Below are 6 oxygen vacancies. For each, maximum shift of a host atom, outward shift of the neighbours and density of states near the Fermi level were computed with r2SCAN in VASP.

```
crystal	crystal structure	defect	max. shift of a host atom (Å)	mean outward shift of neighbours (Å)	DOS within 0.4 eV of the Fermi level (states/eV per atom)
ReW2O9	Cmmm	O vacancy (site 1 of 4), cell of 23 atoms	0.25	0.238	0.2
OsO2	rutile	O vacancy, cell of 23 atoms	0.08	-0.072	0.6
Mg2ZnHgO4	P4/mmm	O vacancy (next to 2 Hg and 4 Mg), cell of 31 atoms	0.87	-0.127	0.0
IrO2	P4_2/mnm	O vacancy, cell of 23 atoms	0.21	-0.133	0.5
IrRuO4	P-42_1m	O vacancy (next to 2 Ir and 1 Ru), cell of 23 atoms	0.24	-0.145	0.5
Ag5Pb2O6	P-31m	O vacancy, cell of 25 atoms	0.52	-0.227	0.2
```

Where the density of states near the Fermi level is higher, the maximum shift of a host atom is mostly smaller. The O vacancy in OsO2 has the highest density of states near the Fermi level in the table, 0.6 states/eV per atom. The O vacancy in Mg2ZnHgO4 has the lowest density of states near the Fermi level, 0.0 states/eV per atom.